## Table of mean nearest-neighbour distance and density for crystals that contain hafnium

The table lists mean nearest-neighbour distance and density for 21 crystals that contain hafnium. All values were calculated with RPBE in VASP.

\begin{tabular}{lrr}
\hline
crystal & mean nearest-neighbour distance (Å) & density (g/cm³) \\
\hline
ZrHfC2 (P4/mmm) & 2.352 & 9.38 \\
HfSiC2 (P3m1) & 2.002 & 7.10 \\
HfN (rock salt) & 2.280 & 13.48 \\
HfSi (Cmmm) & 2.732 & 9.50 \\
HfNb3N4 (Pm-3m) & 2.248 & 9.38 \\
ZrHfAlN3 (P3m1) & 2.170 & 8.46 \\
HfTiO4 (Pnc2) & 1.933 & 6.81 \\
ZrHfSi2O8 (I-4m2) & 1.732 & 5.55 \\
HfSi2N4 (I-42d) & 1.803 & 6.39 \\
HfTa3 (P-6m2) & 2.978 & 15.09 \\
HfNbB4 (Immm) & 2.037 & 8.90 \\
HfTiC2 (P4/nmm) & 2.190 & 8.91 \\
HfV5CN5 (P3m1) & 2.114 & 7.43 \\
ZrHfSiGeO8 (I-4) & 1.815 & 6.51 \\
BaSrHf2O6 (Fm-3m) & 2.274 & 7.60 \\
Hf3NbN4 (Pm-3m) & 2.270 & 12.15 \\
HfTiC2 (P4/mmm) & 2.263 & 8.90 \\
BaSrHf2O6 (Cmmm) & 2.250 & 7.62 \\
HfNbC2 (P4/mmm) & 2.283 & 10.20 \\
HfNbN2 (P4/mmm) & 2.257 & 10.78 \\
Hf2Cd (I4/mmm) & 3.090 & 11.48 \\
\hline
\end{tabular}

- The density and the mean nearest-neighbour distance mostly rise together. Where the density is higher, the mean nearest-neighbour distance is usually larger too.
- The tendency does not hold for every pair. For HfNb3N4, the density is higher than for BaSrHf2O6 (Fm-3m) (9.38 g/cm³ and 7.60 g/cm³), but the mean nearest-neighbour distance is smaller (2.248 Å and 2.274 Å).
- The mean nearest-neighbour distance is largest for Hf2Cd (3.090 Å) and smallest for ZrHfSi2O8 (1.732 Å).

Densities from RPBE are usually slightly too low. This is because RPBE usually gives slightly larger volumes than measured.